### Computed gap between filled and empty levels and maximum atomic spin moment for lead-doped crystals

We calculated the gap between filled and empty levels and maximum atomic spin moment of 8 lead-doped crystals with r2SCAN, running the calculations in VASP 6.6.1. The table gathers the results. The geometry of each crystal comes from an earlier relaxation with PBEsol, a separate method.

| crystal | crystal structure | defect | gap between filled and empty levels (eV) | max. spin moment of an atom (μB) |
|---|---|---|---|---|
| AlP | zinc blende | Pb-doped, cell of 32 atoms | 0.000 | 0.09 |
| ScInN2 | R-3m | Pb-doped, cell of 28 atoms | 0.000 | 0.16 |
| LuAgO2 | R-3m | Pb-doped, cell of 28 atoms | 0.000 | 0.22 |
| Al3GaB2N6 | Cm | Pb-doped, cell of 36 atoms | 0.558 | 0.22 |
| AlGa2InO6 | R3 | Pb-doped, cell of 40 atoms | 0.100 | 0.25 |
| Al2O3 | R-3c | Pb-doped, cell of 40 atoms | 0.484 | 0.28 |
| Li4NCl | C2/m | Pb-doped, −1.5% biaxial strain in the (10-10) plane, cell of 24 atoms | 0.660 | 0.33 |
| CuCrO2 | C2/m | Pb-doped, cell of 32 atoms | 0.386 | 2.83 |

For maximum atomic spin moment, the table runs from 0.09 μB for Pb-doped AlP up to 2.83 μB for Pb-doped CuCrO2. In this table, maximum atomic spin moment and gap between filled and empty levels tend to move in the same direction, with a larger maximum atomic spin moment in most cases pairing with a larger gap between filled and empty levels. Not every pair follows this rule. Pb-doped CuCrO2 has a larger maximum atomic spin moment than Pb-doped Al3GaB2N6 (2.83 μB against 0.22 μB), yet its gap between filled and empty levels is smaller: 0.386 eV against 0.558 eV.